Using UPET with PET-OMAD-S, we computed the lattice parameter a, density and bulk modulus of 11 crystals of space group Pmmm that contain sulfur. The table summarizes the results.

| crystal | a (Å) | density (g/cm³) | bulk modulus (GPa) |
|---|---|---|---|
| Sn3Pb3Te5S | 4.434 | 7.33 | 43 |
| Pb8Te7S | 4.508 | 8.24 | 48 |
| Pb4Se3S | 4.277 | 8.21 | 49 |
| Sn8Te7S | 4.394 | 6.47 | 50 |
| Cd8Te7S | 4.184 | 7.26 | 56 |
| Mg2Sn2TeSe2S | 4.050 | 5.21 | 57 |
| Ge8Te7S | 4.127 | 6.28 | 59 |
| Ge4Se3S | 3.889 | 5.56 | 63 |
| Pt3PbS4 | 3.463 | 9.12 | 84 |
| Pt3GeS4 | 3.434 | 8.47 | 85 |
| Pt3SnS4 | 3.445 | 8.57 | 89 |

As the bulk modulus rises, the lattice parameter a mostly drops, though not in every case. Compare Pb8Te7S and Sn3Pb3Te5S: Pb8Te7S has the higher bulk modulus, 48 GPa against 43 GPa, yet its lattice parameter a of 4.508 Å is larger than the 4.434 Å found for Sn3Pb3Te5S. The highest bulk modulus in the table belongs to Pt3SnS4 (89 GPa), the lowest to Sn3Pb3Te5S (43 GPa). Moving one element down its group does not shift the bulk modulus consistently: Pt3GeS4 85 GPa, Pt3SnS4 89 GPa, Pt3PbS4 84 GPa.